A table of density, volume per atom and elastic constant C11 for crystals that contain scandium

For 6 crystals that contain scandium, the density, volume per atom and elastic constant C11 were calculated with BLYP in SIESTA, and the table gathers the results.

| crystal | structure | density (g/cm³) | volume per atom (Å³) | C11 (GPa) |
|---|---|---|---|---|
| ScN | rock salt | 4.13 | 11.866 | 350.81 |
| ScF3 | ReO3 type | 2.49 | 16.992 | 249.71 |
| ScGa2BiO6 | R3 | 6.47 | 12.552 | 216.14 |
| ScCu2IN2 | I-4m2 | 5.81 | 15.576 | 148.44 |
| Sc2PBr3 | P4/mmm | 3.73 | 26.728 | 105.99 |
| Sc2PI3 | P4/mmm | 4.34 | 31.973 | 85.72 |

- Where the volume per atom is larger, the elastic constant C11 is usually lower.
- The rule does not hold for every pair. ScF3 has a larger volume per atom than ScGa2BiO6 (16.992 Å³ against 12.552 Å³), yet a higher elastic constant C11 (249.71 GPa against 216.14 GPa).
- Of all the crystals listed, ScN has the highest elastic constant C11 (350.81 GPa) and Sc2PI3 the lowest elastic constant C11 (85.72 GPa).